Computed elastic constant C44 and lattice parameter a for a set of crystals of the CsCl type

For 16 crystals of the CsCl type, the elastic constant C44 and lattice parameter a were calculated with MACE-MPA-0 in MACE 0.3.16, and the table gathers the results.

| crystal | C44 (GPa) | a (Å) |
|---|---|---|
| CoSi | 117 | 2.751 |
| FeCo | 146 | 2.857 |
| AlNi | 117 | 2.885 |
| GaNi | 75 | 2.918 |
| LiCu | 42 | 2.954 |
| FeMo | 94 | 2.995 |
| NbCo | 37 | 3.082 |
| TiZn | 107 | 3.139 |
| HfCo | 55 | 3.148 |
| InNi | 58 | 3.148 |
| HfRu | 75 | 3.244 |
| HfOs | 118 | 3.254 |
| ZrRh | 38 | 3.304 |
| LuHg | 40 | 3.647 |
| InSb | 7 | 3.794 |
| LaHg | 20 | 3.920 |

Crystals with a larger lattice parameter a tend to have a lower elastic constant C44. The rule does not hold for every pair. HfOs has a larger lattice parameter a than LiCu (3.254 Å against 2.954 Å), yet a higher elastic constant C44 (118 GPa against 42 GPa).